Calculated bulk modulus, shear modulus, volume per atom and density of 15 crystals of space group Pmm2. Method SevenNet-0, program SevenNet.

| crystal | bulk modulus (GPa) | shear modulus (GPa) | volume per atom (Å³) | density (g/cm³) |
|---|---|---|---|---|
| TaNbAsP | 168.94 | 59.45 | 17.0 | 9.262 |
| Fe2Ni2PdPt3 | 180.09 | 58.37 | 13.6 | 14.078 |
| NiIrSi2 | 229.60 | 56.95 | 12.8 | 9.963 |
| BaSrTiPbO6 | 90.19 | 51.38 | 14.8 | 6.477 |
| FeNi2Pt | 148.84 | 50.05 | 12.3 | 12.479 |
| GaB3As4 | 100.39 | 43.58 | 15.8 | 5.264 |
| GaAl3As4 | 65.46 | 32.36 | 23.6 | 3.965 |
| AlCu6Sn | 118.60 | 24.43 | 13.4 | 8.145 |
| AlGa3Sb2P2 | 56.25 | 20.43 | 24.8 | 4.529 |
| CoNi2PdSi8 | 148.31 | 17.03 | 13.9 | 5.044 |
| CsLaAl2Ge2 | 36.27 | 13.62 | 27.3 | 4.778 |
| AlGaBiSb | 40.38 | 13.52 | 31.8 | 5.574 |
| Li3Ag3Sn2 | 47.48 | 12.15 | 18.5 | 6.540 |
| Mg2Hg2Te3Se | 36.51 | 11.12 | 33.9 | 5.580 |
| K2In2TeSO2 | 31.03 | 5.77 | 27.5 | 3.766 |

On the whole, the higher the bulk modulus, the higher the density. An exception is CoNi2PdSi8: its bulk modulus is higher than that of Li3Ag3Sn2 (148.31 GPa against 47.48 GPa), yet its density is lower (5.044 g/cm³ against 6.540 g/cm³). The same holds for GaAl3As4 against Mg2Hg2Te3Se, where the bulk modulus is higher for GaAl3As4 (65.46 GPa against 36.51 GPa) while the density is lower (3.965 g/cm³ against 5.580 g/cm³). The 4 crystals that contain nickel have a mean density of 10.391 g/cm³, the others 5.807 g/cm³. Fe2Ni2PdPt3 tops the table in density with 14.078 g/cm³, and K2In2TeSO2 comes last with 3.766 g/cm³. FeNi2Pt and CoNi2PdSi8 have nearly the same bulk modulus (148.84 GPa, 148.31 GPa) but clearly different density (12.479 g/cm³, 5.044 g/cm³).